The following table holds calculated values. It gives the densities of states near the Fermi level for 6 crystals that contain hafnium. The calculations used LDA in Elk. All structures had already been relaxed with r2SCAN+D3(BJ). This is a different method from the one used for the values. Unlike the other columns, the mean atomic mass does not come from the calculations. It is read off the formula.

| crystal | DOS within 0.2 eV of the Fermi level (states/eV per atom) | mean atomic mass (u) |
|---|---|---|
| HfS2 (P6_3/mmc) | 0.1 | 80.87 |
| HfTiSe4 (P-3m1) | 0.2 | 90.37 |
| HfTe2 (CdI2 type) | 0.3 | 144.56 |
| ZrHfTe2Se2 (P-3m1) | 0.3 | 113.81 |
| HfWTe2Se2 (P-6m2) | 0.4 | 129.25 |
| HfWSe2S2 (P3m1) | 0.2 | 97.40 |

Crystals with a higher mean atomic mass mostly have a higher density of states near the Fermi level as well. HfTe2 and HfWTe2Se2 form an exception. HfTe2 has the higher mean atomic mass of the two, with 144.56 u against 129.25 u. Its density of states near the Fermi level, however, is lower, with 0.3 states/eV per atom against 0.4 states/eV per atom. 3 crystals in the table contain tellurium. Their mean density of states near the Fermi level is 0.3 states/eV per atom. The mean for the other crystals is 0.2 states/eV per atom. The density of states near the Fermi level ranges from 0.1 states/eV per atom for HfS2 to 0.4 states/eV per atom for HfWTe2Se2.